This entry lists 9 crystals that contain indium together with their mean nearest-neighbour distance and density, which I obtained from PET-OMAD-S+D3(BJ) calculations in UPET.

| crystal | mean nearest-neighbour distance (Å) | density (g/cm³) |
|---|---|---|
| Li4VInO6 (Cm) | 1.795 | 3.61 |
| Sc2GaIn3N6 (C2/m) | 2.196 | 7.18 |
| Sc3InN4 (R-3m) | 2.226 | 5.66 |
| YSc2InN4 (R3m) | 2.270 | 6.06 |
| In3As2N (Imm2) | 2.312 | 6.23 |
| AlIn3As2P2 (P1) | 2.447 | 4.92 |
| AlIn3P4 (P-4m2) | 2.460 | 4.39 |
| AlIn2As3 (C222_1) | 2.495 | 5.23 |
| AlInSbAs (Pm) | 2.545 | 5.10 |

As far as I can tell, the density and the mean nearest-neighbour distance vary independently in this table. I get a mean density of 6.28 g/cm³ for the 4 crystals that contain nitrogen and 4.65 g/cm³ for the remaining ones. The highest density here belongs to Sc2GaIn3N6, at 7.18 g/cm³. At the other end is Li4VInO6, with 3.61 g/cm³.